## Density and volume per atom for a set of crystals of three elements

For 9 crystals of three elements, the table gives the density and volume per atom. These are calculated values, obtained with PBEsol in VASP. Keep in mind that the mean atomic mass is simply worked out from the formula and is not an output of the calculations.

```
crystal,density (g/cm³),mean atomic mass (u),volume per atom (Å³)
Ba2SbI (P3m1),4.3,130.83,50.644
GaInS3 (P6_3/mmc),4.5,56.14,20.906
K2PtBr6 (Fm-3m),4.6,83.63,29.893
HfSi3O8 (Immm),6.0,32.56,9.039
InCuO (P2/c),6.3,64.79,17.081
Sn2Pb3Se5 (R-3m),7.6,125.39,27.562
MnCrGa (I4mm),8.4,58.89,11.653
MgZnPd2 (Heusler),8.7,75.63,14.477
LaCeRu4 (F-43m),10.7,113.88,17.750
```

As a rough rule in this set, the larger the volume per atom, the higher the mean atomic mass, with some pairs breaking the pattern. GaInS3 runs against this trend. Its volume per atom is larger than that of MgZnPd2 (20.906 Å³ against 14.477 Å³), yet its mean atomic mass is lower (56.14 u against 75.63 u). The largest volume per atom in the table belongs to Ba2SbI, at 50.644 Å³. At the other end, HfSi3O8 has the smallest volume per atom, at 9.039 Å³.